### Calculated distance to the site's neighbours and change in volume per atom of sulfur-doped crystals

The table covers 14 sulfur-doped crystals. Their distance to the site's neighbours and change in volume per atom were obtained from calculations with PET-OMat-S in UPET.

```
crystal     crystal structure                                                               defect  mean distance to neighbours (Å)  change in volume (%)
TlI                 rock salt                                            S-doped, cell of 32 atoms                             3.07                  -2.4
MoN                    P6_3mc                                            S-doped, cell of 32 atoms                             2.37                   2.7
Al2Ga3InN6                 Cm                                            S-doped, cell of 36 atoms                             2.27                   3.4
Sn3N4                  P6_3/m                                            S-doped, cell of 28 atoms                             2.50                   3.6
Al3InAs2P2                 Pm   S-doped, +2.4% biaxial strain in the (001) plane, cell of 32 atoms                             2.58                  -0.1
CdGeAsP                   R3m                                            S-doped, cell of 28 atoms                             2.52                  -0.6
AuSnSb                  P2_13                                            S-doped, cell of 24 atoms                             2.68                  -1.6
Al2AsP                    R3m  S-doped, +1.5% biaxial strain in the (0001) plane, cell of 28 atoms                             2.46                  -0.5
Si2GeN4                    Pm                                            S-doped, cell of 28 atoms                             2.20                   2.2
ScAl5N6                  C2/m                                            S-doped, cell of 36 atoms                             2.29                   4.3
AlInSbP                   R3m                                            S-doped, cell of 28 atoms                             2.59                  -2.0
Al2Ga2PN3                P3m1                                            S-doped, cell of 32 atoms                             2.31                   0.3
Si3Ge3N8                   R3                                            S-doped, cell of 28 atoms                             2.18                   4.0
MnNiP                   P-62m                                            S-doped, cell of 27 atoms                             2.44                   1.0
```

Crystals with a larger change in volume per atom tend to have a smaller distance to the site's neighbours. Compare S-doped Sn3N4 and S-doped Al2Ga2PN3: change in volume per atom 3.6 % and 0.3 %, distance to the site's neighbours 2.50 Å and 2.31 Å. Despite the larger change in volume per atom, S-doped Sn3N4 has the larger distance to the site's neighbours. A further exception: S-doped ScAl5N6 has the larger change in volume per atom (4.3 % against 2.2 % for S-doped Si2GeN4), yet its distance to the site's neighbours is larger (2.29 Å against 2.20 Å). The 7 crystals that contain nitrogen have a mean distance to the site's neighbours of 2.30 Å. For the others, the mean is 2.62 Å. The largest distance to the site's neighbours belongs to S-doped TlI and the smallest distance to the site's neighbours to S-doped Si3Ge3N8.